Calculated values of the density of states near the Fermi level and change in volume per atom for 6 point defects in crystals that contain aluminium are collected in the table. The calculations used PBE in VASP.

```
crystal,crystal structure,defect,DOS within 0.4 eV of the Fermi level (states/eV per atom),change in volume (%)
ZrAlB4,Pmmm,"O-doped, cell of 24 atoms",0.2,3.0
AlCu,P4/mmm,"Ni-doped, cell of 32 atoms",0.3,-2.1
TaNbAl6,P4/mmm,16.7% Zn,0.3,0.1
AlNi,Cmmm,"6.25% Pd, −2% biaxial strain in the (110) plane",0.4,1.0
Ti4Al7Co,Pmmm,14.3% Zn,0.7,-0.7
Hf2Al3Cu,R-3m,"Cd-doped, cell of 24 atoms",0.7,1.4
```

At the top of the range of change in volume per atom is O-doped ZrAlB4 with 3.0 %. At the bottom is Ni-doped AlCu with -2.1 %. For these crystals, the change in volume per atom does not follow the density of states near the Fermi level in any clear way.